### Crystals of two elements: Poisson's ratio, shear modulus and bulk modulus

The table lists the Poisson's ratio, shear modulus and bulk modulus of 17 crystals of two elements, calculated with HSE06 in the unnamed code.

| crystal | structure | Poisson's ratio | shear modulus (GPa) | bulk modulus (GPa) |
|---|---|---|---|---|
| RhSn2 | fluorite | 0.3668 | 34 | 117.85 |
| PdSn2 | fluorite | 0.3781 | 24 | 90.63 |
| CdS | zinc blende | 0.3568 | 19 | 59.46 |
| ThBi | CsCl type | 0.3367 | 30 | 80.57 |
| NbMo | CsCl type | 0.3757 | 64 | 234.69 |
| ZnS | rock salt | 0.2671 | 53 | 95.51 |
| YS | rock salt | 0.3098 | 44 | 101.29 |
| CoSi2 | fluorite | 0.3422 | 72 | 202.84 |
| SnO2 | fluorite | 0.3730 | 66 | 238.91 |
| TaAs | rock salt | 0.3434 | 61 | 174.45 |
| LaS | rock salt | 0.2909 | 43 | 87.59 |
| MgS | zinc blende | 0.3414 | 21 | 59.48 |
| CeO2 | fluorite | 0.3244 | 83 | 208.56 |
| BaS | rock salt | 0.2546 | 26 | 44.15 |
| WMo | CsCl type | 0.2825 | 158 | 310.49 |
| CeS | rock salt | 0.2695 | 54 | 99.18 |
| TaN | rock salt | 0.3399 | 132 | 367.46 |

In this table the bulk modulus and the Poisson's ratio show no clear relation. The Poisson's ratio ranges from 0.2546 for BaS to 0.3781 for PdSn2. Crystals that contain tin (3 of them) have an average Poisson's ratio of 0.3726, and the others one of 0.3168.